**Films that contain oxygen compared by ionisation energy, electron affinity and minimum direct gap**

Here we collect the ionisation energy, electron affinity and minimum direct gap of 18 films that contain oxygen. Every value was calculated with PBE, using CP2K. For the geometry, we relied on structures that had already been relaxed with r2SCAN.

| crystal | crystal structure | film | ionisation energy (eV) | electron affinity (eV) | minimum direct gap (eV) |
|---|---|---|---|---|---|
| SiGeO4(110) | I4_1md | 4.3 Å | 8.896 | 5.7 | 3.2 |
| GeO2(001) | P4_12_12 | 7.2 Å | 8.026 | 5.8 | 2.3 |
| GeSnO4(001) | I4_1/a | 10.7 Å | 7.727 | 6.4 | 1.4 |
| NbAlO4(010) | Pbcn | 5.6 Å | 7.445 | 3.6 | 4.0 |
| NbVO5(010) | Cm | 3.7 Å | 6.936 | 4.7 | 2.3 |
| Li2SiO3(110) | Cmc2_1 | 13.7 Å | 6.921 | 2.4 | 4.7 |
| Zr2HfTiO8(010) | Cmmm | 10.3 Å | 6.894 | 5.3 | 1.7 |
| NbSi2BiO8(100) | I-4m2 | 10.2 Å | 6.619 | 4.9 | 1.7 |
| Au2O3(010) | Fdd2 | 12.8 Å | 6.576 | 6.3 | 0.3 |
| Al2O3(11-20) | R3m | 9.1 Å | 6.569 | 3.1 | 3.6 |
| Al2Si2O7(001) | C2/c | 13.2 Å | 6.535 | 1.8 | 4.7 |
| PbSO3(010) | P2_1/m | 8.0 Å | 5.913 | 3.3 | 2.6 |
| Ta2O5(010) | Cmmm | 19.7 Å | 5.534 | 4.6 | 2.0 |
| KSrCO3F(11-20) | P-6m2 | 10.5 Å | 5.372 | 1.7 | 3.6 |
| Y2O3(010) | Pccn | 12.1 Å | 4.175 | 1.8 | 2.6 |
| NaHO(010) | P2_1/m | 8.4 Å | 4.091 | 1.4 | 2.7 |
| La3LuO6(010) | Cm | 3.8 Å | 4.088 | 1.4 | 2.9 |
| CsAuO(100) | Cmcm | 11.6 Å | 2.791 | 1.6 | 1.2 |

The electron affinity and the ionisation energy mostly go up together in this table: a larger electron affinity usually comes with a higher ionisation energy. Not all crystals follow this pattern. The electron affinity is larger for Au2O3(010) (6.3 eV) than for NbAlO4(010) (3.6 eV), whereas the ionisation energy of Au2O3(010) (6.576 eV) is lower than that of NbAlO4(010) (7.445 eV). Ta2O5(010) and Li2SiO3(110) also go against the trend: Ta2O5(010) has the larger electron affinity (4.6 eV against 2.4 eV), yet its ionisation energy of 5.534 eV is lower than the 6.921 eV of Li2SiO3(110). Of all the crystals in the table, SiGeO4(110) has the highest ionisation energy at 8.896 eV, while CsAuO(100) has the lowest ionisation energy at 2.791 eV.